The following table contains substitution energy and distance to the site's neighbours for 14 copper-doped crystals. The values were calculated with SevenNet 0.13.0 at the SevenNet-0 level.

| crystal | crystal structure | defect | substitution energy (eV) | mean distance to neighbours (Å) |
|---|---|---|---|---|
| MgGeN2 | Pna2_1 | Cu-doped, cell of 32 atoms | 3.25 | 2.0924 |
| MgZn2O3 | P3m1 | Cu-doped, cell of 24 atoms | 2.38 | 2.0147 |
| MgZn3O4 | Amm2 | Cu-doped, cell of 32 atoms | 2.36 | 2.0130 |
| Mg2Mn3AlSe8 | R-3m | Cu-doped, cell of 28 atoms | 2.04 | 2.4627 |
| CdSnO3 | Pnma | Cu-doped, cell of 40 atoms | 1.88 | 2.6378 |
| Al2GaCo2 | P3m1 | Cu-doped, cell of 30 atoms | 1.71 | 2.4745 |
| AlInCdO4 | Imma | Cu-doped, cell of 28 atoms | 1.56 | 2.1752 |
| Co3NiSi8 | I4/mmm | Cu-doped, cell of 48 atoms | 1.33 | 2.4320 |
| Hf2NiPtGe2 | P-4m2 | Cu-doped, cell of 24 atoms | 0.95 | 2.5716 |
| PdPtSi | half-Heusler | Cu-doped, cell of 24 atoms | 0.76 | 2.4806 |
| FeCo3B2 | Fmm2 | Cu-doped, cell of 36 atoms | 0.65 | 2.5168 |
| Ta4Co2N | Fd-3m | Cu-doped, cell of 28 atoms | 0.37 | 2.7413 |
| CrAgSe2 | R3m | Cu-doped, cell of 28 atoms | 0.11 | 2.5494 |
| Pd | fcc | Cu-doped, cell of 27 atoms | −0.21 | 2.7693 |

The highest substitution energy in the table is found for Cu-doped MgGeN2 (3.25 eV), the lowest for Cu-doped Pd (−0.21 eV). Crystals with a larger distance to the site's neighbours tend to have a lower substitution energy. An exception is formed by Cu-doped CdSnO3 and Cu-doped PdPtSi: the distance to the site's neighbours of Cu-doped CdSnO3 (2.6378 Å) is larger than that of Cu-doped PdPtSi (2.4806 Å), yet its substitution energy (1.88 eV) is higher than that of Cu-doped PdPtSi (0.76 eV). Also inconsistent with the tendency are the values for Cu-doped MgGeN2 and Cu-doped MgZn3O4. The substitution energy of Cu-doped MgGeN2 is higher (3.25 eV against 2.36 eV), even though Cu-doped MgGeN2 has the larger distance to the site's neighbours (2.0924 Å against 2.0130 Å). For the 4 crystals that contain magnesium, the substitution energy averages 2.51 eV, whereas the remaining crystals average 0.91 eV.

All defects are neutral. Their energies are given for atoms exchanged with the pure elements.